Results for crystals that contain thallium: c-axis thermal expansion coefficient at 300 K, elastic constant C13, Debye temperature and elastic constant C33

Below are 9 crystals that contain thallium with their c-axis thermal expansion coefficient at 300 K, elastic constant C13, Debye temperature and elastic constant C33. All values were calculated with PET-OMAD-S using UPET.

| crystal | structure | c-axis thermal expansion coefficient at 300 K (×10⁻⁶/K) | C13 (GPa) | elastic Debye temperature (K) | C33 (GPa) |
|---|---|---|---|---|---|
| KTlO2 | R-3m | 26.8 | 42.21 | 284.00 | 120.14 |
| GaTlAsP | R3m | 15.4 | 29.97 | 246.65 | 117.14 |
| NaTlO2 | R-3m | 32.8 | 38.42 | 308.32 | 109.30 |
| LuTlS2 | R-3m | 10.7 | 40.06 | 178.64 | 87.53 |
| InTlS2 | R-3m | 37.1 | 35.89 | 220.18 | 80.05 |
| YTlSe2 | R-3m | 50.7 | 28.91 | 203.02 | 71.95 |
| LuTlSe2 | R-3m | -3.2 | 30.05 | 168.45 | 65.47 |
| LuTlTe2 | R-3m | 9.9 | 27.53 | 150.07 | 55.38 |
| InTlTe2 | I4/mcm | 22.7 | 15.61 | 137.09 | 54.29 |

The Debye temperature ranges from 137.09 K for InTlTe2 up to 308.32 K for NaTlO2. There is a general tendency here: the Debye temperature is mostly higher where the elastic constant C33 is higher. Compare KTlO2 with NaTlO2. Although the elastic constant C33 of KTlO2 is higher (120.14 GPa against 109.30 GPa), its Debye temperature is lower, at 284.00 K against 308.32 K.